In the table below, 9 crystals of space group P4/nmm are listed together with their density and volume per atom, which were calculated with PBE using VASP. It should be noted that the mean atomic mass is taken from the formula rather than from the calculations.

| crystal | mean atomic mass (u) | density (g/cm³) | volume per atom (Å³) |
|---|---|---|---|
| Ta2F | 127 | 13.6 | 15.5 |
| ScGaO | 44 | 4.5 | 16.2 |
| Si2As | 44 | 4.3 | 16.7 |
| HfCd2 | 134 | 10.0 | 22.3 |
| BaZnSbF | 86 | 5.7 | 25.0 |
| Te2O | 90 | 5.6 | 26.8 |
| KMoC | 49 | 2.8 | 29.2 |
| Ba2Be | 95 | 3.9 | 40.3 |
| Rb2Sb | 98 | 3.2 | 50.5 |

Crystals with a higher density mostly have a smaller volume per atom. An exception is found in HfCd2 and ScGaO: HfCd2 has the higher density of the two (10.0 g/cm³ against 4.5 g/cm³), yet its volume per atom is larger than that of ScGaO (22.3 Å³ against 16.2 Å³). A larger volume per atom would by itself give HfCd2 the lower density. The mean atomic mass of HfCd2, 134 u, is however sufficiently above that of ScGaO, 44 u, that HfCd2 is the denser crystal, as follows from density being mean atomic mass divided by volume per atom. The smallest volume per atom is obtained for Ta2F, with 15.5 Å³, and the largest for Rb2Sb, with 50.5 Å³.